Crystals of space group I4/mmm compared by band gaps

Calculations with LAK in VASP give the band gaps shown here. The set holds 10 crystals of space group I4/mmm. All structures come from an earlier relaxation with r2SCAN. Unlike the other values, the mean atomic mass is not computed. It is read off the formula.

```
crystal,band gap (eV),mean atomic mass (u)
CdPb2Te2Se,0.24,143
Ba2SrHf4PbO12,4.55,74
V2Pb3O7,0.00,70
Ti3Cu4,0.00,57
ZrCu2Si2,0.00,55
Ti3Cu2,0.00,54
BaC2,2.00,54
Sr2HgH6,0.17,42
Ti2NiSi6,0.00,36
SiO2,5.68,20
```

In this table, band gap and mean atomic mass show no clear relation. Split the table in two. The 3 crystals that contain oxygen average 3.41 eV in band gap, the others 0.34 eV.